Below are 6 films with (11-20) faces that contain bismuth. The columns give their surface energy and work function. These values come from PBE calculations in CP2K 2026.2.

| crystal | crystal structure | film | surface energy (J/m²) | work function (eV) |
|---|---|---|---|---|
| TlBi2(11-20) | P6/mmm | 5.8 Å | 0.16 | 3.7 |
| In2Bi(11-20) | P6_3/mmc | 11.0 Å | 0.30 | 4.1 |
| TlBiS2(11-20) | R-3m | 6.2 Å | 0.52 | 4.3 |
| CuAuSnBi(11-20) | P3m1 | 8.9 Å | 0.55 | 4.4 |
| NiPdBiSb(11-20) | P3m1 | 6.2 Å | 0.77 | 4.5 |
| KBiO3(11-20) | R-3c | 9.1 Å | 0.70 | 6.3 |

Crystals with a higher surface energy mostly have a larger work function as well. This is a tendency, not a strict rule. NiPdBiSb(11-20) and KBiO3(11-20) go against this tendency. NiPdBiSb(11-20) has the higher surface energy, 0.77 J/m² against 0.70 J/m². Yet its work function is smaller, 4.5 eV against 6.3 eV.